## A worked example: minimum direct gaps in crystals of three elements

We calculated the minimum direct gaps of 10 crystals of three elements with vdW-DF2, running the calculations in SIESTA 5.4.2. The table gathers the results. The geometry of each crystal comes from an earlier relaxation with PBE+D3(BJ), a separate method. Unlike the other values, the mean atomic mass is simply worked out from the formula of each crystal.

| crystal | structure | minimum direct gap (eV) | mean atomic mass (u) |
|---|---|---|---|
| B2AsN | Cmm2 | 0.735 | 27.6 |
| MoSeS | Cm | 1.256 | 69.0 |
| Ga2SeS | P-3m1 | 1.113 | 62.6 |
| Ga2TeSe | R3m | 0.365 | 86.5 |
| W4MoS10 | Cm | 1.446 | 76.8 |
| Mo2TeSe3 | Imm2 | 0.910 | 92.7 |
| GeSb2O5 | Imm2 | 0.908 | 49.5 |
| WMo2S6 | Cm | 0.906 | 63.1 |
| Sn4Se5S3 | Cm | 0.870 | 80.5 |
| InB7N8 | Imm2 | 0.582 | 18.9 |

Plotting mean atomic mass against minimum direct gap for these crystals would give no clear trend. For Mo2TeSe3, the minimum direct gap is 0.910 eV and the mean atomic mass is 92.7 u. For WMo2S6, the minimum direct gap is 0.906 eV, close to that of Mo2TeSe3, but the mean atomic mass is 63.1 u. If we take only the crystals that contain sulfur, there are 5 of them, and their mean minimum direct gap is 1.118 eV. The remaining ones come to 0.700 eV.